A table of volume per atom, density of states near the Fermi level and Fermi velocity for elemental crystals

The volume per atom, density of states near the Fermi level and Fermi velocity given below for 19 elemental crystals come from calculations with WC in SIESTA.

| crystal | volume per atom (Å³) | DOS within 0.2 eV of the Fermi level (states/eV per atom) | mean Fermi velocity (×10⁵ m/s) |
|---|---|---|---|
| Cd (hcp) | 20.516 | 0.216 | 13.517 |
| Ag (P6_3/mmc) | 16.859 | 0.269 | 13.813 |
| Ag (bcc) | 17.011 | 0.278 | 13.931 |
| As (Pm-3m) | 20.336 | 0.423 | 16.182 |
| Na (I4/mmm) | 36.360 | 0.432 | 11.356 |
| Na (bcc) | 36.433 | 0.434 | 11.273 |
| In (hcp) | 25.966 | 0.451 | 13.897 |
| Li (bcc) | 20.097 | 0.473 | 8.474 |
| Sn (I4_1/amd) | 27.528 | 0.476 | 12.938 |
| Pb (hcp) | 30.646 | 0.530 | 11.902 |
| Sn (I4/mmm) | 27.244 | 0.539 | 14.971 |
| Bi (Pm-3m) | 33.819 | 0.561 | 16.740 |
| Sn (Pm-3m) | 28.400 | 0.563 | 13.660 |
| Cr (bcc) | 11.216 | 0.674 | 5.453 |
| Ti (P6/mmm) | 16.542 | 0.965 | 2.320 |
| Ta (bcc) | 17.704 | 1.304 | 6.166 |
| Ca (bcc) | 39.144 | 1.673 | 2.771 |
| La (hcp) | 34.964 | 1.826 | 3.439 |
| Pd (P6_3/mmc) | 14.652 | 2.193 | 2.314 |

Ca stands out with the largest volume per atom, 39.144 Å³, whereas the smallest value, 11.216 Å³, is found for Cr. Within this table, the Fermi velocity and the volume per atom show no clear relation to each other. Ag (P6_3/mmc) and Sn (Pm-3m) differ little in Fermi velocity, at 13.813 ×10⁵ m/s and 13.660 ×10⁵ m/s, but clearly in volume per atom, at 16.859 Å³ and 28.400 Å³.